Survey of formation energy and mean nearest-neighbour distance across crystals that contain sodium

This table gives the formation energy and mean nearest-neighbour distance of 18 crystals that contain sodium. The values are results of calculations with PBE in GPAW.

```
crystal	formation energy (eV/atom)	mean nearest-neighbour distance (Å)
Na2LaLuS4 (C2/m)	-1.8331	2.785
Na2SnTeO6 (R-3)	-1.4450	2.028
Na4AgCl5 (Immm)	-1.5714	2.821
K5Na3O4 (P-43m)	-1.0153	2.666
NaNbAl2O6 (P4mm)	-2.3098	1.911
Na2AgSb (Cmcm)	-0.3703	2.960
NaAuSe (P4/nmm)	-0.4573	2.915
NaSnBr2F (P4/mmm)	-1.4450	2.839
Na3AuBr4 (I4/mmm)	-1.2065	2.944
Na2NbZnO4 (P-6m2)	-1.7926	2.034
NaAg2 (cubic Laves)	-0.1030	2.998
Na3Li2Cl5 (C2/m)	-1.8348	2.675
Na6SiTe (P-6m2)	-0.2651	2.953
NaLiSc2Se4 (P4/mmm)	-1.4283	2.691
K3NaPb8 (P3m1)	-0.1818	3.525
NaGa2Cd (Heusler)	-0.0116	3.022
NaLiIn2Te2 (P-3m1)	-0.3575	3.270
NaPd2O3 (R-3m)	-0.7406	2.118
```

The mean nearest-neighbour distance and the formation energy tend to rise together. Where the mean nearest-neighbour distance is larger, the formation energy is mostly higher too. Na4AgCl5 is an exception. Its mean nearest-neighbour distance is larger than that of NaPd2O3 (2.821 Å against 2.118 Å). Yet its formation energy, -1.5714 eV/atom, is lower than that of NaPd2O3, -0.7406 eV/atom. Compare Na3AuBr4 and NaAg2. Their mean nearest-neighbour distance is nearly the same, 2.944 Å and 2.998 Å. Their formation energy, however, differs clearly: -1.2065 eV/atom and -0.1030 eV/atom.